Values of elastic constant C12, elastic constant C13 and Debye temperature for crystals that contain copper

The table lists the elastic constant C12, elastic constant C13 and Debye temperature of 9 crystals that contain copper, calculated with MACE-MPA-0 in MACE.

```
crystal	C12 (GPa)	C13 (GPa)	elastic Debye temperature (K)
Ta3Co2Cu (P4/mmm)	151	153.43	268
CuIr (WC type)	234	137.93	338
ZnCdCu2O4 (P4/mmm)	139	136.28	351
V7Cu (I4/mmm)	126	126.12	374
CuO (P4_2/mmc)	73	110.25	321
Ti2AlCu (I4/mmm)	85	96.21	407
CoNi2Cu2 (R3m)	122	88.00	434
AlCuO2 (P3m1)	94	53.66	420
Mg2InCuS4 (I-42m)	51	50.05	307
```

The table shows a broad positive relation between elastic constant C12 and elastic constant C13: a higher elastic constant C12 usually accompanies a higher elastic constant C13. Counter to this, CoNi2Cu2 combines a higher elastic constant C12 than CuO (122 GPa against 73 GPa) with a lower elastic constant C13 (88.00 GPa against 110.25 GPa). Extremes of elastic constant C12: maximum 234 GPa (CuIr), minimum 51 GPa (Mg2InCuS4).